For 15 crystals of space group I4/mmm, the table gives the formation energy, mean nearest-neighbour distance and density as calculated with PBEsol. The calculations were run in VASP. Unlike the other columns, the mean atomic mass needs no calculation, since it is fixed by the formula alone.

| crystal | formation energy (eV/atom) | mean atomic mass (u) | mean nearest-neighbour distance (Å) | density (g/cm³) |
|---|---|---|---|---|
| Ba4ZrHfTi2O12 | −3.35 | 55.34 | 2.176 | 6.771 |
| NaZn2Ge2 | −0.09 | 59.80 | 2.638 | 5.315 |
| Sr4Sb2O | −1.62 | 87.14 | 2.828 | 4.855 |
| Cu2PtRh | 0.03 | 106.27 | 2.607 | 13.633 |
| Mg4CI4 | −0.41 | 68.54 | 2.701 | 4.785 |
| Zn2AlCo3 | −0.21 | 55.76 | 2.441 | 8.205 |
| Cd3TeSe2 | −0.38 | 103.80 | 2.794 | 7.179 |
| BaRu2P2 | −0.98 | 80.28 | 2.522 | 6.929 |
| Ru2Pb3O7 | −1.03 | 77.98 | 2.113 | 9.893 |
| AlTl5Bi6 | 0.05 | 191.90 | 3.383 | 10.925 |
| Y2AuO4 | −2.51 | 62.68 | 2.166 | 7.827 |
| Au2Sn | −0.12 | 170.88 | 2.818 | 14.646 |
| NbGe3 | 0.06 | 77.70 | 2.724 | 7.688 |
| Y2AlN3 | −1.45 | 41.14 | 2.123 | 5.346 |
| Co6W | 0.09 | 76.78 | 2.435 | 11.444 |

- As a general tendency, the mean atomic mass and the mean nearest-neighbour distance rise together: crystals whose mean atomic mass is higher usually have a larger mean nearest-neighbour distance.
- This does not hold for Ru2Pb3O7 and NaZn2Ge2. Although Ru2Pb3O7 has the higher mean atomic mass of the two (77.98 u against 59.80 u), its mean nearest-neighbour distance is smaller, at 2.113 Å against 2.638 Å.
- The crystals Ru2Pb3O7 and NbGe3 have nearly the same mean atomic mass, 77.98 u and 77.70 u, but clearly different values of the mean nearest-neighbour distance, 2.113 Å and 2.724 Å.